# Shear modulus, elastic constant C12 and basal-plane thermal expansion coefficient at 300 K for crystals that contain sulfur

Each of the 11 crystals that contain sulfur below appears with its shear modulus, elastic constant C12 and basal-plane thermal expansion coefficient at 300 K, computed with PET-OMAD-S in UPET.

| crystal | shear modulus (GPa) | C12 (GPa) | basal-plane thermal expansion coefficient at 300 K (×10⁻⁶/K) |
|---|---|---|---|
| ZnS (P6_3mc) | 34 | 58.50 | 6.75 |
| ZnBeS2 (P3m1) | 46 | 57.72 | 5.85 |
| LuCuS2 (P3m1) | 20 | 54.64 | 18.19 |
| BeS (wurtzite) | 64 | 54.13 | 4.83 |
| Zn2SeS (P3m1) | 31 | 53.22 | 6.98 |
| ZnBeS2 (R3m) | 44 | 53.19 | 7.00 |
| CdPb2S3 (P-3m1) | 23 | 47.19 | -1.54 |
| MgCdSeS (P3m1) | 14 | 47.00 | 0.69 |
| MgPb2S3 (P-3m1) | 38 | 37.46 | 46.17 |
| LuTlS2 (R-3m) | 18 | 36.47 | 6.36 |
| BeSO4 (I-4) | 36 | -22.67 | 13.43 |

Sorting the entries by basal-plane thermal expansion coefficient at 300 K gives no recognizable pattern in the shear modulus.